Results for niobium-doped crystals: change in volume per atom, density of states near the Fermi level and distance to the site's neighbours

This table holds calculated change in volume per atom, density of states near the Fermi level and distance to the site's neighbours for 10 niobium-doped crystals. The calculations used rVV10 and were run in the unnamed code.

| crystal | crystal structure | defect | change in volume (%) | DOS within 0.4 eV of the Fermi level (states/eV per atom) | mean distance to neighbours (Å) |
|---|---|---|---|---|---|
| TaSe2 | P-6m2 | Nb-doped, cell of 36 atoms | 0.0 | 0.699 | 2.6415 |
| TaS2 | R3m | Nb-doped, cell of 24 atoms | -0.1 | 0.532 | 2.5100 |
| TiSe2 | R-3m | Nb-doped, cell of 36 atoms | 0.0 | 0.422 | 2.6206 |
| VPt3S8 | P-3m1 | Nb-doped, cell of 36 atoms | 1.5 | 0.414 | 2.5095 |
| W2N3 | P6_3/mmc | Nb-doped, cell of 40 atoms | 0.3 | 0.405 | 2.1900 |
| Zr2TiSe4S2 | P3m1 | Nb-doped, cell of 36 atoms | -1.3 | 0.373 | 2.6485 |
| TiS2 | CdI2 type | Nb-doped, cell of 27 atoms | 0.6 | 0.368 | 2.4792 |
| HfTe2 | CdI2 type | Nb-doped, cell of 27 atoms | -1.7 | 0.367 | 2.8773 |
| TaWO4 | P-6m2 | Nb-doped, cell of 24 atoms | 0.1 | 0.335 | 2.1047 |
| Hf5Te3Se7 | P3m1 | Nb-doped, cell of 45 atoms | -1.0 | 0.294 | 2.7704 |

- The largest distance to the site's neighbours is found for Nb-doped HfTe2, with 2.8773 Å. The smallest is found for Nb-doped TaWO4, with 2.1047 Å.
- In most cases, the crystal with the larger change in volume per atom has the smaller distance to the site's neighbours.
- Compare Nb-doped VPt3S8 with Nb-doped TaWO4. The change in volume per atom is 1.5 % for Nb-doped VPt3S8 and 0.1 % for Nb-doped TaWO4. The distance to the site's neighbours is 2.5095 Å for Nb-doped VPt3S8 and 2.1047 Å for Nb-doped TaWO4, so Nb-doped VPt3S8 has the larger distance to the site's neighbours despite its larger change in volume per atom.
- The mean distance to the site's neighbours is 2.6703 Å for crystals that contain selenium, of which there are 4. For the rest it is 2.4451 Å.